Collected here are the band gap, electron affinity and ionisation energy of 17 films that contain germanium. None of the values is taken from experiment, since each was obtained in an HSE06@PBE calculation with GPAW 26.7.0. Before these calculations, the crystal structures had been relaxed with r2SCAN.

```
crystal,crystal structure,film,band gap (eV),electron affinity (eV),ionisation energy (eV)
CsGeBr2Cl(010),Cm,4.0 Å,4.335,2.07,6.41
SiGe5(100),I-4m2,"4.0 Å, H-capped",2.729,2.55,5.28
Mg2Ge(111),antifluorite,14.7 Å,0.851,2.62,3.47
SiGe2(100),C2/m,"5.9 Å, H-capped",2.113,2.77,4.88
Si2Ge3Sn(100),I-4m2,"4.1 Å, H-capped",2.123,2.88,5.00
SiGe3(11-20),R3m,"9.9 Å, H-capped",1.588,3.13,4.72
Si3Ge(010),Pmc2_1,"20.1 Å, H-capped",1.193,3.46,4.66
GeSnN2(010),Ima2,11.5 Å,1.210,3.47,4.68
GeSnSe2(110),Cmc2_1,8.3 Å,1.238,3.63,4.87
MgGeN2(11-20),R3m,9.6 Å,1.932,3.83,5.76
GeSnTe2(010),Cm,8.6 Å,1.087,3.83,4.92
GeTe(11-20),R3m,4.2 Å,1.026,3.86,4.89
Ge2SiN4(010),P2_1/m,6.0 Å,2.671,4.33,7.00
SiGeO4(001),C2,6.3 Å,4.958,4.47,9.42
MgGeO3(001),Pnma,9.9 Å,3.589,4.53,8.12
GeSnO4(100),I-4m2,5.9 Å,2.958,4.76,7.72
GeO2(100),Pbcn,4.3 Å,3.963,5.51,9.47
```

Within the table, SiGeO4(001) has the largest band gap, at 4.958 eV, while Mg2Ge(111) has the smallest, at 0.851 eV. On the whole, the ionisation energy is higher where the band gap is larger, even if not every pair of crystals follows this pattern.

One pair that departs from this trend is SiGe3(11-20) and GeSnTe2(010). Although the band gap of SiGe3(11-20) is larger (1.588 eV compared with 1.087 eV), its ionisation energy of 4.72 eV is lower than the 4.92 eV found for GeSnTe2(010). Splitting the table into the 4 crystals that contain oxygen and the rest, we obtain mean band gap values of 3.867 eV and 1.854 eV, respectively.